For 9 crystals of four elements we have calculated the longitudinal speed of sound, Poisson's ratio, density and estimated Vickers hardness with PET-OMat-S, using UPET 0.3.1, and the results are collected in the following table.

| crystal | structure | longitudinal speed of sound (km/s) | Poisson's ratio | density (g/cm³) | estimated Vickers hardness (GPa) |
|---|---|---|---|---|---|
| GaIn2BSb4 | R3m | 3.630 | 0.302 | 5.486 | 3 |
| Ga2In2Sb3As | Cm | 3.718 | 0.270 | 5.343 | 4 |
| Ga3InSbAs3 | Pmm2 | 4.179 | 0.256 | 5.217 | 5 |
| Ga3InSbAs3 | Amm2 | 4.113 | 0.262 | 5.165 | 4 |
| Al2GaInN4 | P-42m | 7.639 | 0.254 | 5.035 | 15 |
| Al2Ga2InSb5 | R3m | 3.944 | 0.259 | 4.854 | 4 |
| AlGaB2N4 | Pm | 9.781 | 0.270 | 4.218 | 19 |
| Al4Ga2Sb3P3 | Pm | 5.153 | 0.259 | 3.871 | 5 |
| Al4InP4N | R3m | 6.346 | 0.338 | 3.041 | 5 |

In the table, AlGaB2N4 has the highest longitudinal speed of sound and GaIn2BSb4 the lowest, with values of 9.781 km/s and 3.630 km/s respectively. The table suggests that the estimated Vickers hardness generally follows the longitudinal speed of sound: crystals whose longitudinal speed of sound is higher mostly have an estimated Vickers hardness that is higher too. The 6 crystals that contain antimony have a mean longitudinal speed of sound of 4.123 km/s, while the remaining ones average 7.922 km/s.